## Crystals of space group P4/mmm that contain aluminium: mean nearest-neighbour distance and phonon-limited resistivity at 300 K

The table below holds the mean nearest-neighbour distance and phonon-limited resistivity at 300 K for 8 crystals of space group P4/mmm that contain aluminium. All values are computed with PBEsol in the unnamed plane-wave code.

| crystal | mean nearest-neighbour distance (Å) | resistivity from phonons at 300 K (μΩ cm) |
|---|---|---|
| TiAl3Ni2 | 2.53 | 15.1 |
| NbAlRh2 | 2.62 | 11.9 |
| AlCu2Mo3 | 2.63 | 18.8 |
| TiTaAl6 | 2.70 | 16.4 |
| ZrAl6W | 2.72 | 53.4 |
| NbAl2Ir | 2.75 | 19.9 |
| Ti2NbAl5 | 2.76 | 21.4 |
| Zr2TiAl | 2.99 | 51.5 |

Of all the crystals here, Zr2TiAl has the largest mean nearest-neighbour distance (2.99 Å) and TiAl3Ni2 the smallest mean nearest-neighbour distance (2.53 Å). As a rule, the phonon-limited resistivity at 300 K is higher where the mean nearest-neighbour distance is larger, though not in every case. Against this tendency, the phonon-limited resistivity at 300 K of Ti2NbAl5 (21.4 μΩ cm) is lower than that of ZrAl6W (53.4 μΩ cm), although Ti2NbAl5 has a larger mean nearest-neighbour distance (2.76 Å against 2.72 Å).